# Calculated densities of states near the Fermi level of crystals of two elements

The table below gives the densities of states near the Fermi level of 9 crystals of two elements, calculated with WC in FLEUR. All crystal structures were relaxed beforehand with PBEsol. The mean atomic mass is not a calculated result but follows from the formula.

\begin{tabular}{lrrr}
\hline
crystal & structure & DOS within 0.2 eV of the Fermi level (states/eV per atom) & mean atomic mass (u) \\
\hline
TiC & P6\_3/mmc & 0.12 & 30 \\
TiSi2 & Fddd & 0.36 & 35 \\
Al4Ni3 & C2/m & 0.49 & 41 \\
Ca2Ge & P6\_3/mmc & 0.09 & 51 \\
TiFe & CsCl type & 0.29 & 52 \\
MnAs & NiAs type & 0.73 & 65 \\
RhSn & P6/mmm & 0.31 & 111 \\
PtRh & I4\_1/amd & 1.67 & 149 \\
ZrTa2 & cubic Laves & 1.91 & 151 \\
\hline
\end{tabular}

- There is a general tendency for a higher density of states near the Fermi level to be accompanied by a higher mean atomic mass.
- One departure from the tendency involves TiSi2 and Ca2Ge. Although TiSi2 has the higher density of states near the Fermi level of the two, at 0.36 states/eV per atom against 0.09 states/eV per atom, its mean atomic mass of 35 u is lower than the 51 u of Ca2Ge.
- Of the crystals listed, ZrTa2 has the highest density of states near the Fermi level (1.91 states/eV per atom) and Ca2Ge the lowest density of states near the Fermi level (0.09 states/eV per atom).